## Calculated elastic constant C12, Poisson's ratio, transverse speed of sound and mean nearest-neighbour distance for crystals of space group R3

This table holds calculated elastic constant C12, Poisson's ratio, transverse speed of sound and mean nearest-neighbour distance for 15 crystals of space group R3. The method was MACE-MPA-0+D3(BJ), and the program was MACE.

| crystal | C12 (GPa) | Poisson's ratio | transverse speed of sound (km/s) | mean nearest-neighbour distance (Å) |
|---|---|---|---|---|
| Al3InO6 | 160.92 | 0.27 | 4.750 | 1.8974 |
| YAl3O6 | 155.49 | 0.27 | 4.747 | 1.9089 |
| LuAl3O6 | 166.20 | 0.28 | 4.141 | 1.9012 |
| Sc3Al2Ga2InO12 | 160.63 | 0.29 | 4.176 | 1.9464 |
| Sc2AlInO6 | 152.29 | 0.29 | 4.207 | 1.9837 |
| Li2TaSbO6 | 84.29 | 0.29 | 2.523 | 1.9859 |
| HfZnCdGeO6 | 151.25 | 0.29 | 3.378 | 1.9738 |
| Mg3ZnSi2Sn2O12 | 133.86 | 0.30 | 3.878 | 1.8892 |
| LiTaNbAgO6 | 93.03 | 0.30 | 2.953 | 1.9878 |
| LaAl2GaO6 | 144.01 | 0.30 | 3.902 | 1.9647 |
| CsCdP3O6 | 23.50 | 0.31 | 1.984 | 1.7657 |
| ScIn3O6 | 141.72 | 0.32 | 3.230 | 2.1137 |
| YGaIn2O6 | 142.75 | 0.33 | 3.069 | 2.0730 |
| Ce2CdSnO6 | 118.04 | 0.34 | 2.101 | 2.2632 |
| ZrPbBi2O6 | 117.72 | 0.39 | 1.460 | 2.2139 |

Where the elastic constant C12 is higher, the transverse speed of sound is mostly higher too. An exception is LuAl3O6. Its elastic constant C12, 166.20 GPa, is higher than that of YAl3O6, 155.49 GPa, but its transverse speed of sound, 4.141 km/s, is lower than the 4.747 km/s of YAl3O6. The highest elastic constant C12 is that of LuAl3O6, at 166.20 GPa, and the lowest is that of CsCdP3O6, at 23.50 GPa.